### Values of electron affinity and minimum direct gap for films with (010) faces that contain sulfur

The table below holds the electron affinity and minimum direct gap of 15 films with (010) faces that contain sulfur. All values were calculated with HSE06@PBE in GPAW. All structures used here had previously been relaxed with PBE.

| crystal | crystal structure | film | electron affinity (eV) | minimum direct gap (eV) |
|---|---|---|---|---|
| BaS2(010) | C2/c | 4.8 Å | 2.92 | 3.12 |
| Zn3HgS4(010) | Cm | 3.9 Å | 3.43 | 3.55 |
| Zn4SeS3(010) | Cm | 9.8 Å | 3.51 | 3.22 |
| Ge4SnTe4S(010) | Cm | 4.2 Å | 3.70 | 1.36 |
| Ag2S(010) | Cmcm | 14.8 Å | 4.07 | 2.22 |
| Ag2GeS3(010) | Cmc2_1 | 7.0 Å | 4.21 | 2.37 |
| Zn6Se5S(010) | Cm | 18.1 Å | 3.89 | 2.52 |
| Ga2S3(010) | Cc | 9.8 Å | 4.13 | 2.83 |
| BiSI(010) | Pnma | 8.3 Å | 3.62 | 2.90 |
| ZnBe3TeSe2S(010) | Cm | 15.2 Å | 3.68 | 2.52 |
| NaBiS2(010) | Fdd2 | 8.8 Å | 3.66 | 1.72 |
| Zr2SO3(010) | – | 10 Å, S at the surface | 4.01 | 3.70 |
| Zn2SeS(010) | Pmc2_1 | 20.5 Å | 3.84 | 2.58 |
| BeCd2Se2S(010) | Imm2 | 12.3 Å | 3.82 | 2.19 |
| Pb3TeSeS(010) | Imm2 | 6.3 Å | 3.04 | 1.74 |

The electron affinity of Ag2GeS3(010), 4.21 eV, is the largest in the table, and that of BaS2(010), 2.92 eV, is the smallest. No clear relation between minimum direct gap and electron affinity emerges from the table.